**Crystals that contain boron: mean nearest-neighbour distance, Poisson's ratio and longitudinal speed of sound**

The mean nearest-neighbour distance, Poisson's ratio and longitudinal speed of sound below are computed values. We got them with PBEsol in the unnamed plane-wave code, for 16 crystals that contain boron.

| crystal | structure | mean nearest-neighbour distance (Å) | Poisson's ratio | longitudinal speed of sound (km/s) |
|---|---|---|---|---|
| ZrHfSiB | P4/mmm | 2.54 | 0.28 | 5.54 |
| AlInBSb3 | Cm | 2.44 | 0.27 | 4.36 |
| Fe6Si2B | P-62m | 2.23 | 0.30 | 7.05 |
| LiAgB2Se4 | I-4 | 2.19 | 0.33 | 4.54 |
| Li2InBS4 | I-4 | 2.12 | 0.30 | 5.24 |
| YHf2B6 | R-3m | 2.06 | 0.13 | 7.63 |
| ThWB4 | Cmmm | 2.05 | 0.17 | 6.75 |
| ThMoB4 | Cmmm | 2.05 | 0.17 | 7.34 |
| AlB4As2P3 | R3m | 2.03 | 0.21 | 8.15 |
| ThVB4 | Cmmm | 2.02 | 0.17 | 7.57 |
| CrB2 | P6_3/mmc | 1.85 | 0.17 | 10.91 |
| In3BN4 | P-43m | 1.83 | 0.30 | 6.37 |
| SrB2C2 | I4/mcm | 1.80 | 0.21 | 8.31 |
| Ca2LiMg2B3N6 | Fmmm | 1.70 | 0.32 | 7.59 |
| Al4GaB7N12 | P3m1 | 1.62 | 0.24 | 11.49 |
| AlB5N6 | P3m1 | 1.57 | 0.19 | 14.01 |

Which crystal has the largest mean nearest-neighbour distance? That's ZrHfSiB, at 2.54 Å. The smallest belongs to AlB5N6, at 1.57 Å. Now compare the longitudinal speed of sound with the mean nearest-neighbour distance. A higher longitudinal speed of sound mostly comes with a smaller mean nearest-neighbour distance.

Here's an exception. The longitudinal speed of sound of YHf2B6, 7.63 km/s, is higher than the 6.37 km/s of In3BN4. Even so, the mean nearest-neighbour distance of YHf2B6 is larger: 2.06 Å, where In3BN4 has 1.83 Å. Another exception is CrB2 and Ca2LiMg2B3N6. Of the two, CrB2 has the higher longitudinal speed of sound, 10.91 km/s to 7.59 km/s. Yet the mean nearest-neighbour distance of CrB2 is larger, 1.85 Å to 1.70 Å.